**Crystals of space group C2/m: band gaps**

For 12 crystals of space group C2/m, this entry gives band gaps as obtained from LAK calculations in VASP. Structural relaxation preceded these calculations and was done with PBEsol. Mean atomic masses in the table come directly from the formulas, not from the calculations.

| crystal | mean atomic mass (u) | band gap (eV) |
|---|---|---|
| Mg3CdF8 | 28 | 6.112 |
| Al4GeO8 | 24 | 4.945 |
| Mg4ZrTiO8 | 26 | 3.602 |
| Ga4GeO8 | 37 | 3.226 |
| La8TeSe2SO8 | 78 | 2.653 |
| TaAlN2O | 50 | 1.911 |
| In4GeO8 | 51 | 1.887 |
| Cs4NiPdAs4 | 100 | 0.675 |
| SnPb3Te2Se2 | 144 | 0.609 |
| LiCuAgTe2 | 87 | 0.000 |
| Li3Al2Bi2 | 70 | 0.000 |
| In2Cu | 98 | 0.000 |

Down one group of the periodic table, with only one element changed, the band gap falls at each step: Al4GeO8 4.945 eV, Ga4GeO8 3.226 eV, In4GeO8 1.887 eV. A higher mean atomic mass goes, on the whole, with a smaller band gap.

Compared with Li3Al2Bi2, Cs4NiPdAs4 has a higher mean atomic mass, 100 u against 70 u. Even so, its band gap of 0.675 eV is larger than that of Li3Al2Bi2, 0.000 eV. Among the 6 crystals that contain oxygen, the band gap averages 3.037 eV. The remaining crystals average 1.233 eV.

Some of these crystals exist only on paper, and calculations like these do not tell whether all of them can be made.